Lattice parameters a computed for crystals of space group P-43m that contain tin

This table contains calculated values of the lattice parameters a for 7 crystals of space group P-43m that contain tin. The calculations were made with LDA in SIESTA. Values of the mean atomic mass derive from the formula rather than from the calculations.

```
crystal      a (Å)  mean atomic mass (u)
CdSn3Te4     6.885                   122
Tl4SnS4      6.279                   118
Ti4PdPt3Sn4  6.113                   113
SiGe4Sn3     5.945                    84
Ge3Sn4C      5.830                    88
Si5Sn3       5.826                    62
Si7Sn        5.557                    39
```

Among the crystals listed, the lattice parameter a is largest for CdSn3Te4 at 6.885 Å and smallest for Si7Sn at 5.557 Å. A tendency is seen for the lattice parameter a to be larger in crystals whose mean atomic mass is higher. This does not hold for Ge3Sn4C and SiGe4Sn3. The mean atomic mass of Ge3Sn4C is higher, 88 u against 84 u, while its lattice parameter a is smaller, 5.830 Å against 5.945 Å. The mean lattice parameter a is 5.776 Å for the 3 crystals that contain silicon and 6.277 Å for all others in the table.